The density, density of states near the Fermi level and volume per atom of 16 crystals that contain sulfur were computed in CP2K 2026.2 at the PBE level and are listed here. Unlike the other columns, the mean atomic mass follows directly from the formula.

```
crystal     structure  density (g/cm³)  DOS within 0.2 eV of the Fermi level (states/eV per atom)  volume per atom (Å³)  mean atomic mass (u)
Re3S3N2         P-62m             11.0                                                        0.7                 12.83                 85.35
PdPtS2          P-3m1              9.0                                                        0.4                 16.88                 91.41
Ag3SeS2        P4/mmm              6.9                                                        0.6                 18.59                 77.78
CoSbS          Pmn2_1              6.7                                                        0.2                 17.50                 70.92
ZnPbSeS        P4/mmm              6.7                                                        0.2                 23.83                 95.90
PtGe3Se2S2       Imm2              6.6                                                        0.3                 20.09                 79.38
Cd3Te2S        I4/mmm              6.5                                                        0.2                 26.78                104.08
PtRuS4           Cmmm              6.4                                                        0.9                 18.26                 70.73
Mo2SbS2        P2_1/m              6.4                                                        0.3                 19.74                 75.56
InS         CsCl type              5.7                                                        0.3                 21.29                 73.44
HfVS4            R-3m              5.4                                                        0.5                 18.41                 59.61
HfSnS4           R-3m              5.3                                                        0.6                 22.38                 70.91
Ta2S5            Cmmm              5.1                                                        0.6                 24.44                 74.60
YS          rock salt              4.8                                                        0.4                 20.98                 60.48
LuTi2S4I       P4/mmm              4.3                                                        0.5                 25.31                 65.73
AlAsS4           Cmmm              3.2                                                        0.6                 19.88                 38.36
```

In most pairs, the crystal with the higher mean atomic mass also has the higher density. The tendency fails for Cd3Te2S and Ag3SeS2. Although Cd3Te2S has the higher mean atomic mass, 104.08 u against 77.78 u, its density of 6.5 g/cm³ is lower than the 6.9 g/cm³ of Ag3SeS2. The lower density of Cd3Te2S comes from its larger volume per atom, 26.78 Å³ compared with 18.59 Å³ for Ag3SeS2. This more than offsets its heavier atoms, because density is mass over volume per atom. Of all entries, Re3S3N2 reaches the highest density (11.0 g/cm³) and AlAsS4 the lowest (3.2 g/cm³).